We calculated the Grüneisen parameter, estimated Vickers hardness and linear thermal expansion coefficient at 300 K of 6 crystals of space group P4_2/mnm with r2SCAN, using VASP 6.6.1, and collected the results in the table below.

| crystal | Grüneisen parameter at 300 K | estimated Vickers hardness (GPa) | linear thermal expansion at 300 K (×10⁻⁶/K) |
|---|---|---|---|
| AlAs | 0.5 | 4 | 4.05 |
| InP | 0.6 | 4 | 4.24 |
| GaP | 0.7 | 6 | 4.66 |
| Ge | 0.7 | 6 | 5.88 |
| AlN | 0.7 | 16 | 2.81 |
| GaN | 0.8 | 13 | 3.44 |

There is a tendency for a higher estimated Vickers hardness to come with a larger Grüneisen parameter, with some exceptions. The trend does not hold for AlN and GaN. The estimated Vickers hardness is 16 GPa for AlN and 13 GPa for GaN, while the Grüneisen parameter is 0.7 for AlN, which is smaller than the 0.8 of GaN.